### Calculated elastic constant C12 and maximum zone-centre phonon frequency without LO shift of crystals that contain phosphorus

Listed below are 13 crystals that contain phosphorus together with their elastic constant C12 and maximum zone-centre phonon frequency without LO shift, as calculated with MACE-MPA-0 in MACE.

```
crystal             C12 (GPa)  max. phonon at Γ, no LO shift (cm⁻¹)
MoP (WC type)          138.89                                   229
InAg5PO6 (P312)        101.57                                   635
YPbPS (P4/mmm)          69.75                                   205
Ni4P3S5 (R3)            62.15                                   383
GaP (wurtzite)          55.73                                   349
Al3Ga5As4P4 (R3m)       55.39                                   427
Ga7As3PN3 (R3m)         53.41                                   473
Al5Sb2P3 (R3m)          51.51                                   426
Ga8As4P3N (R3m)         48.49                                   370
Al2In3As3P2 (R3m)       48.46                                   404
MgSnAsP (R3m)           46.96                                   363
Al2In4Sb3P3 (P3m1)      39.62                                   399
CaMgTi2P4 (P4/mmm)      24.56                                   422
```

The elastic constant C12 does not follow the maximum zone-centre phonon frequency without LO shift in any recognisable way across this set. For the 3 crystals that contain indium, the maximum zone-centre phonon frequency without LO shift averages 479 cm⁻¹. The other crystals in the table average 365 cm⁻¹.